**Calculated volume per atom, effective electron mass and formation energy in crystals of space group P-1**

Each row holds one of 13 crystals of space group P-1. The columns give volume per atom, effective electron mass and formation energy. The values come from calculations with r2SCAN in the unnamed plane-wave code.

| crystal | volume per atom (Å³) | electron mass (mₑ) | formation energy (eV/atom) |
|---|---|---|---|
| Si4GeC | 16.788 | 0.3 | 0.10 |
| Na4Ag5P3 | 32.267 | 0.3 | -0.10 |
| AlGa3As2P2 | 21.867 | 0.2 | -0.34 |
| Al3GaAs2P2 | 22.248 | 0.3 | -0.36 |
| CsKTl2O2 | 26.585 | 0.5 | -1.08 |
| MgSn3O4 | 17.613 | 0.5 | -1.64 |
| NaLi3PbO4 | 11.060 | 0.4 | -1.67 |
| Li4SeSO8 | 12.217 | 1.0 | -1.80 |
| ZrGe2SnO8 | 9.995 | 0.3 | -2.16 |
| ZrSiGeSnO8 | 10.354 | 0.4 | -2.47 |
| MgMnW2O8 | 11.175 | 2.1 | -2.48 |
| Sc2Al4GaInO12 | 10.416 | 0.4 | -2.89 |
| ZrHf3O8 | 11.146 | 1.1 | -3.75 |

The formation energy ranges from -3.75 eV/atom for ZrHf3O8 to 0.10 eV/atom for Si4GeC. In most pairs of crystals, the one with the larger volume per atom also has the higher formation energy. The tendency fails for CsKTl2O2 and Si4GeC. The volume per atom is 26.585 Å³ for CsKTl2O2 and 16.788 Å³ for Si4GeC. The formation energy is -1.08 eV/atom for CsKTl2O2 and 0.10 eV/atom for Si4GeC, so that of CsKTl2O2 is lower.